**Films with (100) faces that contain arsenic and their calculated maximum atomic spin moment and density of states near the Fermi level**

We have now completed PBE calculations in GPAW 26.7.0 for 7 films with (100) faces that contain arsenic, and the table below gives the resulting maximum atomic spin moment and density of states near the Fermi level for each of them.

| crystal | crystal structure | film | max. spin moment of an atom (μB) | DOS within 0.2 eV of the Fermi level (states/eV per atom) |
|---|---|---|---|---|
| Na2Fe2SnAs(100) | – | 8 Å, Sn at the surface | 2.12 | 0.87 |
| SrFe2As2(100) | I4/mmm | 6.0 Å | 2.21 | 0.87 |
| Na2GaFe2As(100) | – | 8 Å, Ga at the surface | 2.30 | 0.75 |
| LiFe2AgAs2(100) | – | 8 Å, Ag at the surface | 2.11 | 0.73 |
| BaCoCuAs2(100) | I-4m2 | 6.2 Å | 0.02 | 0.65 |
| LiFeAs(100) | P4/nmm | 7.6 Å | 2.10 | 0.61 |
| NaLiFe2As2(100) | – | 8 Å, Na at the surface | 1.90 | 0.53 |

The maximum atomic spin moment ranges from 0.02 μB for BaCoCuAs2(100) up to 2.30 μB for Na2GaFe2As(100). Looking across the table, the maximum atomic spin moment and the density of states near the Fermi level mostly move together, so that a larger maximum atomic spin moment usually comes with a higher density of states near the Fermi level. Against this trend, Na2GaFe2As(100) combines a larger maximum atomic spin moment than Na2Fe2SnAs(100) (2.30 μB versus 2.12 μB) with a density of states near the Fermi level that is lower (0.75 states/eV per atom versus 0.87 states/eV per atom). Although the maximum atomic spin moment of Na2Fe2SnAs(100) (2.12 μB) is very close to that of LiFeAs(100) (2.10 μB), the two differ clearly in density of states near the Fermi level, with 0.87 states/eV per atom against 0.61 states/eV per atom.